For 10 point defects in crystals that contain gold, the distance to the site's neighbours and change in volume per atom were calculated with PBEsol in the unnamed code and collected in the table below.

```
crystal     crystal structure                      defect  mean distance to neighbours (Å)  change in volume (%)
AgAuO                    Cmme  Mg-doped, cell of 24 atoms                           1.9633                -4.566
Y2AgAuO4                P-6m2  Sn-doped, cell of 32 atoms                           2.1975                -0.491
CsAuO                  I4/mmm                     8.33% F                           2.6685                 1.035
In2NiAu                  C2/m                    11.1% Pt                           2.7680                 0.977
Ni4CuAuSn2               R-3m                      25% Co                           2.7905                -0.396
Ag3Au                  I4/mmm  Cu-doped, cell of 32 atoms                           2.8221                -0.907
Au                        fcc  Nb-doped, cell of 27 atoms                           2.8625                 0.243
La3Au3Bi4               I-43d  Ni-doped, cell of 40 atoms                           2.8929                -0.992
Au5Sn                     R32                       5% Ga                           2.9240                 0.081
TiAu                   P4/nmm  Cd-doped, cell of 32 atoms                           2.9824                 0.433
```

Across these crystals, the change in volume per atom and the distance to the site's neighbours varied without any clear relation to each other. Of all entries, CsAuO with 8.33% F had the largest change in volume per atom, at 1.035 %, and Mg-doped AgAuO the smallest, at -4.566 %.